Calculated distance to the site's neighbours, change in volume per atom and density of states near the Fermi level for point defects in crystals that contain silver

The table below lists the distance to the site's neighbours, change in volume per atom and density of states near the Fermi level of 14 point defects in crystals that contain silver, all calculated with PBEsol in VASP 6.6.1.

```
crystal     crystal structure                                                              defect  mean distance to neighbours (Å)  change in volume (%)  DOS within 0.4 eV of the Fermi level (states/eV per atom)
Cu3Ag                    C2/m                                                            5.56% Pd                            2.645                 1.161                                                      0.302
YAgAu4                  F-43m                                          In-doped, cell of 24 atoms                            2.721                 0.980                                                      0.450
MgAgSb                  I-4m2  S-doped, +1.2% biaxial strain in the (001) plane, cell of 24 atoms                            2.763                -1.067                                                      0.184
AgAuPt2                  P2/m                                                              25% Ga                            2.782                -0.926                                                      0.485
Ta2Cu3Ag                 P3m1                                                             12.5% W                            2.794                -0.733                                                      0.564
Ag                        hcp                                          Si-doped, cell of 36 atoms                            2.838                -0.727                                                      0.274
Mg3Ag13                  P4mm                                          In-doped, cell of 32 atoms                            2.936                 1.049                                                      0.248
InAg3Au                   R3m                    25% Hg, +1.5% biaxial strain in the (0001) plane                            2.959                 0.873                                                      0.306
InAg5                    Pmm2                                          Hg-doped, cell of 24 atoms                            2.968                -0.434                                                      0.278
Ag3Sb                    Pmm2                                                            16.7% Mg                            2.997                 2.019                                                      0.288
AgAuPd2Sn2              P-3m1                                          Hg-doped, cell of 36 atoms                            3.015                 0.780                                                      0.307
Hf2Ag                  I4/mmm                                                              25% Sc                            3.054                 0.193                                                      0.620
Al3CuAg                  P3m1                                          Pb-doped, cell of 45 atoms                            3.115                 2.565                                                      0.276
Al4Ag                   P-6m2                                                              25% Pb                            3.335                 5.658                                                      0.386
```

There's no clear trend linking the density of states near the Fermi level to the distance to the site's neighbours among these crystals. S-doped MgAgSb and AgAuPt2 with 25% Ga are practically tied on distance to the site's neighbours (2.763 Å vs. 2.782 Å), while the density of states near the Fermi level differs clearly (0.184 states/eV per atom vs. 0.485 states/eV per atom). At the top end for density of states near the Fermi level is Hf2Ag with 25% Sc with 0.620 states/eV per atom. At the bottom is S-doped MgAgSb with 0.184 states/eV per atom.